The table below lists the outward shift of the neighbours, gap between filled and empty levels, defect formation energy and maximum shift of a host atom of 10 point defects in crystals that contain cadmium, calculated with PBEsol in VASP.

| crystal | crystal structure | defect | mean outward shift of neighbours (Å) | gap between filled and empty levels (eV) | defect formation energy (eV) | max. shift of a host atom (Å) |
|---|---|---|---|---|---|---|
| Cd2AsI | R3m | As-on-I antisite, cell of 28 atoms | -0.5 | 0.0 | 1.4 | 0.6 |
| ZnCdTe2 | P-4m2 | Zn vacancy, cell of 31 atoms | -0.2 | 0.0 | 2.3 | 0.2 |
| ZnCd2Te2Se | P3m1 | Zn vacancy, cell of 23 atoms | -0.2 | 0.0 | 2.2 | 0.4 |
| Li4CdP2 | R-3m | Li-on-Cd antisite, cell of 28 atoms | 0.0 | 0.0 | 0.2 | 0.1 |
| Cd4Hg2Se3S3 | Cm | Cd vacancy (site 4 of 4), cell of 23 atoms | -0.2 | 0.0 | 3.3 | 0.3 |
| ZnCd4Te5 | R3m | Cd vacancy (site 4 of 4), cell of 29 atoms | -0.3 | 0.0 | 2.3 | 0.3 |
| Cd2WMoO8 | P2 | O vacancy (site 1 of 4), cell of 23 atoms | -0.2 | 1.0 | 4.0 | 0.8 |
| Li2CdSiO4 | C2/m | O vacancy (5-fold site), −2.4% biaxial strain in the (001) plane, cell of 23 atoms | 0.1 | 1.3 | 5.3 | 0.8 |
| MgCd2S3 | P3m1 | S vacancy (next to 1 Cd and 3 Mg), cell of 23 atoms | -0.2 | 1.5 | 3.5 | 0.8 |
| Mg4CdS5 | R3m | S vacancy (site 4 of 5), cell of 29 atoms | -0.3 | 2.2 | 3.5 | 0.8 |

The 3 crystals that contain tellurium have a mean maximum shift of a host atom of 0.3 Å, the others one of 0.6 Å. Crystals with a larger gap between filled and empty levels mostly have a larger maximum shift of a host atom as well.

Defect energies are given for neutral defects, with atoms exchanged with the pure elements.